This table covers 7 crystals that contain germanium. For each it gives elastic constant C11, bulk modulus, formation energy and mean nearest-neighbour distance, as calculated with LDA using the unnamed plane-wave code.

| crystal | structure | C11 (GPa) | bulk modulus (GPa) | formation energy (eV/atom) | mean nearest-neighbour distance (Å) |
|---|---|---|---|---|---|
| Cs2GeI5Br | I4mm | 30.98 | 17.99 | −1.2124 | 2.93 |
| GeSn | zinc blende | 87.16 | 56.11 | 0.0312 | 2.62 |
| SiGe | zinc blende | 143.76 | 84.66 | 0.0123 | 2.38 |
| Li8GeO6 | P6_3cm | 160.32 | 87.64 | −2.1854 | 1.85 |
| LaNbGe2O8 | I-4m2 | 332.84 | 188.17 | −2.5471 | 1.83 |
| LaNbSiGeO8 | I-4m2 | 368.55 | 200.27 | −2.8545 | 1.77 |
| NbAlSiGeO8 | I-4m2 | 361.33 | 238.23 | −2.7187 | 1.72 |

In general, the larger the mean nearest-neighbour distance, the lower the elastic constant C11. This does not hold for LaNbSiGeO8 and NbAlSiGeO8. LaNbSiGeO8 has the larger mean nearest-neighbour distance of the two, 1.77 Å against 1.72 Å. Its elastic constant C11 of 368.55 GPa is higher than the 361.33 GPa of NbAlSiGeO8. The elastic constant C11 ranges from 30.98 GPa for Cs2GeI5Br to 368.55 GPa for LaNbSiGeO8. Of these crystals, 3 contain niobium. Their mean elastic constant C11 is 354.24 GPa, against 105.55 GPa for the others.